### Computed effective electron mass and band gap of crystals of space group P4/mmm that contain chlorine

Below are PBE values of effective electron mass and band gap for 8 crystals of space group P4/mmm that contain chlorine, obtained with FLEUR. The calculations use structures previously relaxed with PBEsol.

<table>
<tr><th>crystal</th><th>electron mass (mₑ)</th><th>band gap (eV)</th></tr>
<tr><td>Rb2PtCl4</td><td>0.94</td><td>2.0</td></tr>
<tr><td>Rb4HCl3</td><td>0.51</td><td>3.3</td></tr>
<tr><td>CsKICl</td><td>0.41</td><td>4.0</td></tr>
<tr><td>CsRbCl2</td><td>0.39</td><td>5.1</td></tr>
<tr><td>RbAgCl2</td><td>0.33</td><td>1.5</td></tr>
<tr><td>LuBi2ClO4</td><td>0.26</td><td>1.3</td></tr>
<tr><td>LiTl2BiCl6</td><td>0.20</td><td>1.6</td></tr>
<tr><td>CsSnBrCl2</td><td>0.08</td><td>0.3</td></tr>
</table>

Band gap and effective electron mass tend to increase together across the table. CsRbCl2 and Rb2PtCl4 run against this trend. The band gap of CsRbCl2 is larger (5.1 eV against 2.0 eV), but its effective electron mass is smaller (0.39 mₑ against 0.94 mₑ). Among these crystals, CsRbCl2 shows the largest band gap and CsSnBrCl2 the smallest, with 5.1 eV and 0.3 eV.